Maximum zone-centre phonon frequency without LO shift, minimum optical phonon frequency and density across a set of crystals that contain lithium

Each row of the table is one of 13 crystals that contain lithium, and the columns give the maximum zone-centre phonon frequency without LO shift, minimum optical phonon frequency and density. These values were obtained by calculation with MACE-MPA-0 in MACE.

| crystal | structure | max. phonon at Γ, no LO shift (cm⁻¹) | min. optical phonon at Γ (cm⁻¹) | density (g/cm³) |
|---|---|---|---|---|
| Li4VCO6 | C2 | 1426.15 | 11 | 2.517 |
| CsLi2Sb | Heusler | 197.40 | 78 | 4.018 |
| Li4AlCu2Ag | R-3m | 402.96 | 59 | 4.213 |
| CaLiBi | half-Heusler | 234.22 | 157 | 4.575 |
| KLiTaNbO6 | C2 | 747.63 | 45 | 4.728 |
| BaLiBi | P-6m2 | 288.13 | 52 | 5.650 |
| Li2BiAsO6 | R3 | 593.69 | 104 | 5.723 |
| Li3Ag3AsN | P3m1 | 469.93 | -121 | 5.803 |
| LiAgGe | P6_3/mmc | 322.09 | 35 | 6.038 |
| LiCuSn | P6_3/mmc | 321.99 | 35 | 6.091 |
| LiLaAg4Ge4 | P4mm | 201.37 | -35 | 6.737 |
| LiMg2In2Pd3 | P-4m2 | 329.72 | 61 | 7.305 |
| LiBi | P4/mmm | 236.49 | 158 | 7.444 |

If you look for a link between maximum zone-centre phonon frequency without LO shift and density here, you will not find a clear one. Start by finding the ends of the range. LiBi has the highest density in the table, 7.444 g/cm³, and Li4VCO6 has the lowest density, 2.517 g/cm³. Look first for negative entries among the phonon frequencies. Each one stands for an imaginary frequency, which shows that this form of the structure is not stable.